Films with (11-20) faces: density of states near the Fermi level and work function

The table lists density of states near the Fermi level and work function for 7 films with (11-20) faces, all computed with PW91 in GPAW 26.7.0. Geometries come from an earlier relaxation with PBE.

```
crystal          crystal structure    film  DOS within 0.2 eV of the Fermi level (states/eV per atom)  work function (eV)
PdPtTe2(11-20)                 R3m   8.0 Å                                                      0.623                 4.9
GaIr2Pb(11-20)               P-6m2   7.9 Å                                                      0.854                 4.8
Al4AuPd(11-20)                R-3m   4.2 Å                                                      0.628                 4.5
Mn2BiSb(11-20)               P-6m2   4.2 Å                                                      0.678                 4.2
NbN(11-20)                 WC type   8.9 Å                                                      0.557                 4.1
LuScBiSb(11-20)                R3m   8.6 Å                                                      0.282                 4.1
ZnCd(11-20)                WC type  10.2 Å                                                      0.325                 4.0
```

- A higher density of states near the Fermi level usually goes with a larger work function.
- Mn2BiSb(11-20) breaks the pattern relative to PdPtTe2(11-20), with a higher density of states near the Fermi level (0.678 states/eV per atom vs 0.623 states/eV per atom) but a smaller work function (4.2 eV vs 4.9 eV).
- GaIr2Pb(11-20) tops the table in density of states near the Fermi level with 0.854 states/eV per atom, while LuScBiSb(11-20) sits at the bottom with 0.282 states/eV per atom.